Below are 9 sheets that contain selenium. For each, the table gives mean nearest-neighbour distance and effective electron mass as calculated with PBE+D3(BJ) in VASP 6.6.1.

| crystal | form | mean nearest-neighbour distance (Å) | electron mass (mₑ) |
|---|---|---|---|
| HfSe2 | 2 layers | 2.688 | 0.321 |
| HgSnSe2 | 3 layers | 2.648 | 0.253 |
| Sn2SeS3 | 2 layers | 2.607 | 0.372 |
| MoTeSe | 4 layers | 2.598 | 0.573 |
| GaIn3Se4 | single layer | 2.589 | 0.177 |
| HfSeS | 5 layers | 2.580 | 0.395 |
| Ga2In4Se5S | 2 layers | 2.527 | 0.165 |
| GaInSeS | 4 layers | 2.509 | 0.170 |
| Pt2Sn2SeS7 | single layer | 2.456 | 0.591 |

Mean nearest-neighbour distance says little about effective electron mass in this set. No clear pattern shows. For Sn2SeS3 and MoTeSe, the mean nearest-neighbour distance is close (2.607 Å, 2.598 Å). The effective electron mass is 0.372 mₑ for Sn2SeS3 and 0.573 mₑ for MoTeSe.